This section treats 11 films that contain boron. The table gives their net spin moment per atom and density of states near the Fermi level, each computed with r2SCAN in VASP. We take the crystal structures from relaxations carried out beforehand with PBEsol.

```
crystal          crystal structure                    film  net moment per atom (μB)  DOS within 0.2 eV of the Fermi level (states/eV per atom)
Mn2B(100)                   I4/mcm                  10.0 Å                      1.33                                                       0.77
FeNiB(110)                    Fmmm                   3.6 Å                      0.90                                                       0.66
MnB(001)                      Pnma                   8.1 Å                      1.13                                                       0.50
AlFe2B2(100)                  Cmmm                   8.7 Å                      0.63                                                       0.49
FeNiB2(010)                 P2_1/m                   9.0 Å                      0.33                                                       0.47
Fe4B3(001)                    C2/c                   3.7 Å                      1.26                                                       0.43
FeB(001)                      Pnma                   5.9 Å                      1.09                                                       0.39
Fe3NiB4(001)                     –  8 Å, Ni at the surface                      0.76                                                       0.39
Cr3W2B10(11-20)                  –   7 Å, W at the surface                      0.36                                                       0.36
Fe2MoB4(001)                  Immm                  12.5 Å                      0.42                                                       0.36
FeB4(001)                     Pnnm                   7.5 Å                      0.09                                                       0.20
```

The table shows a general tendency for the density of states near the Fermi level to rise as the net spin moment per atom rises. One exception concerns Fe4B3(001) and FeNiB(110): Fe4B3(001) has the larger net spin moment per atom, 1.26 μB compared with 0.90 μB, but its density of states near the Fermi level, 0.43 states/eV per atom, is lower than the 0.66 states/eV per atom of FeNiB(110). For the net spin moment per atom, Mn2B(100) marks the upper end of the table at 1.33 μB, and FeB4(001) marks the lower end at 0.09 μB.